We calculated the minimum direct gap and effective electron mass of 7 crystals of space group P3m1 with HLE17, using VASP, and list them in the table. The crystal structures had been relaxed beforehand with a different method, r2SCAN. The column with the mean atomic mass comes from the formula of each crystal, not from the calculations.

```
crystal    minimum direct gap (eV)  electron mass (mₑ)  mean atomic mass (u)
Ga2BSbAs2                    0.837                 0.1                  70.3
MgZnHgS3                     1.776                 0.2                  64.4
AlInAsP                      1.112                 0.1                  61.9
TiZnN2                       1.370                 2.3                  35.3
Si4SnC5                      2.762                 0.4                  29.1
ZrSi4C5                      1.206                 0.6                  26.4
Si4GeC5                      3.797                 0.4                  24.5
```

Crystals with a higher mean atomic mass tend to have a smaller effective electron mass. TiZnN2 and Si4GeC5 provide a counterexample. The mean atomic mass of TiZnN2 is higher (35.3 u against 24.5 u), but the effective electron mass of TiZnN2 is larger (2.3 mₑ against 0.4 mₑ).